## Table of mean nearest-neighbour distance and surface energy for films with (001) faces

Here we give the mean nearest-neighbour distance and surface energy of 13 films with (001) faces. The values come from PET-MAD-S 1.6 calculations in UPET 0.3.1.

| crystal | crystal structure | film | mean nearest-neighbour distance (Å) | surface energy (J/m²) |
|---|---|---|---|---|
| TiW(001) | P2_1/m | 15.4 Å | 2.65 | 2.7 |
| RhRu2(001) | C2/c | 4.2 Å | 2.51 | 2.6 |
| ThRu2B2(001) | Fddd | 5.0 Å | 2.14 | 2.1 |
| W2MoSi6(001) | C222 | 19.7 Å | 2.52 | 1.9 |
| HfO2(001) | Pbca | 5.1 Å | 2.01 | 1.8 |
| Pd(001) | fcc | 13.6 Å | 2.75 | 1.7 |
| TiTa2C3(001) | I4/mmm | 13.2 Å | 2.13 | 1.3 |
| Au(001) | bcc | 5.0 Å | 2.80 | 1.2 |
| MgF2(001) | rutile | 10.7 Å | 1.93 | 1.2 |
| MgZn(001) | C2/m | 13.8 Å | 2.73 | 0.9 |
| BiPO4(001) | Cmcm | 14.4 Å | 1.67 | 0.4 |
| BiSb(001) | P2/c | 9.6 Å | 2.91 | 0.4 |
| CsReN2F2(001) | C2/c | 9.2 Å | 1.99 | 0.1 |

- TiW(001) has the highest surface energy in the table, 2.7 J/m². CsReN2F2(001) has the lowest, 0.1 J/m².
- In this table, the mean nearest-neighbour distance and the surface energy show no clear relation.
- HfO2(001) and CsReN2F2(001) have nearly the same mean nearest-neighbour distance: 2.01 Å and 1.99 Å. Their surface energy differs clearly, 1.8 J/m² against 0.1 J/m².